# Work function and maximum atomic spin moment of films with (111) faces

The work function and maximum atomic spin moment in this table came from r2SCAN calculations run in the unnamed plane-wave code, one for each of the 6 films with (111) faces. We did not relax the structures in these runs. That had been done beforehand with PBE.

```
crystal       crystal structure                    film  work function (eV)  max. spin moment of an atom (μB)
Ni3Pt(111)           Cu3Au type                   6.3 Å                 4.8                               1.1
Fe3Ge(111)           Cu3Au type                   6.3 Å                 4.7                               2.8
GaFe3(111)           Cu3Au type                   4.2 Å                 4.8                               2.9
FeNi6Pt(111)                  –  8 Å, Fe at the surface                 5.1                               3.3
MnNi6Pt(111)                  –  8 Å, Mn at the surface                 5.0                               3.9
MnPt3(111)           Cu3Au type                   6.8 Å                 5.2                               4.3
```

We saw maximum atomic spin moment follow work function in the main, so that a larger work function usually went with a larger maximum atomic spin moment. An exception we marked was Ni3Pt(111). Its work function of 4.8 eV was larger than the 4.7 eV of Fe3Ge(111), but its maximum atomic spin moment of 1.1 μB came out smaller than the 2.8 μB of Fe3Ge(111). MnPt3(111) stood out with the largest maximum atomic spin moment of the set, 4.3 μB, and Ni3Pt(111) with the smallest maximum atomic spin moment, 1.1 μB.